**Band gap, ionisation energy and surface energy of films with (010) faces that contain chlorine from calculation**

We calculated the band gap, ionisation energy and surface energy of 10 films with (010) faces that contain chlorine with PBEsol in GPAW 26.7.0, and the table collects the results.

| crystal | crystal structure | film | band gap (eV) | ionisation energy (eV) | surface energy (J/m²) |
|---|---|---|---|---|---|
| Bi4PClO4(010) | C2/m | 7.7 Å | 1.006 | 4.6 | 0.60 |
| Sr2CN2Cl2(010) | C2/m | 10.6 Å | 3.243 | 4.7 | 0.45 |
| Cs3Rb3IBr2Cl3(010) | Cmm2 | 8.7 Å | 3.861 | 5.1 | 0.17 |
| AgBi2S3Cl(010) | P2_1/m | 9.9 Å | 1.125 | 5.2 | 0.48 |
| Na2Ag3Cl5(010) | C2/m | 5.9 Å | 1.966 | 5.4 | 0.34 |
| Li2AgCl3(010) | Immm | 10.5 Å | 2.954 | 5.8 | 0.16 |
| BaCl2(010) | Pnma | 9.4 Å | 5.021 | 6.7 | 0.29 |
| Li4BrCl3(010) | C2/m | 3.6 Å | 4.954 | 6.8 | 0.26 |
| Na2CdCl4(010) | Pbam | 5.9 Å | 3.992 | 7.0 | 0.23 |
| CaCl2(010) | Pnnm | 9.6 Å | 5.276 | 7.8 | 0.28 |

Comparing any two crystals, the one with the higher ionisation energy usually has the larger band gap too. For AgBi2S3Cl(010) and Sr2CN2Cl2(010), the ionisation energy is 5.2 eV and 4.7 eV, and the band gap is 1.125 eV and 3.243 eV. Here the crystal with the higher ionisation energy has the smaller band gap, against the tendency. The ionisation energy is 5.1 eV for Cs3Rb3IBr2Cl3(010) and 5.2 eV for AgBi2S3Cl(010), nearly the same. The band gap, however, is 3.861 eV for Cs3Rb3IBr2Cl3(010) and 1.125 eV for AgBi2S3Cl(010).